# Volume per atom, elastic constant C13 and elastic constant C12 for a set of crystals of space group P6_3/mmc

Below are 12 crystals of space group P6_3/mmc. Their volume per atom, elastic constant C13 and elastic constant C12 come from PET-OMAD-S calculations run in UPET.

```
crystal  volume per atom (Å³)  C13 (GPa)  C12 (GPa)
CaLiSn                 25.448       2.20      50.69
Li9Ge4                 15.224       2.44      29.03
KO                     17.641      16.60      49.09
LiCdSn                 21.757      27.00      56.84
SrAgP                  22.505      27.84      47.90
GaInSe3                24.590      38.51      68.67
Ti3Ga                  15.716      74.23     122.85
TaC                    12.921      85.94     289.42
ScAgO2                 13.538      86.59      72.92
Hf4AlC3                14.348      88.09      91.08
Ti3SiB2                12.781     119.40     110.34
Ta3SiC2                12.627     213.57     144.88
```

- On the whole, the elastic constant C13 falls as the volume per atom rises: where the volume per atom is larger, the elastic constant C13 tends to be lower.
- GaInSe3 and Li9Ge4 go the other way. Although the volume per atom of GaInSe3 is larger (24.590 Å³ versus 15.224 Å³), its elastic constant C13 of 38.51 GPa is higher than the 2.44 GPa found for Li9Ge4.
- Taking only the 3 crystals that contain carbon, the mean volume per atom comes to 13.299 Å³, against 18.800 Å³ for the remaining ones.
- Compare Ti3SiB2 and Ta3SiC2. Their volumes per atom nearly match (12.781 Å³ against 12.627 Å³), while their elastic constants C13 are clearly apart (119.40 GPa against 213.57 GPa).
- Of the crystals in the table, CaLiSn has the largest volume per atom, 25.448 Å³, and Ta3SiC2 the smallest, 12.627 Å³.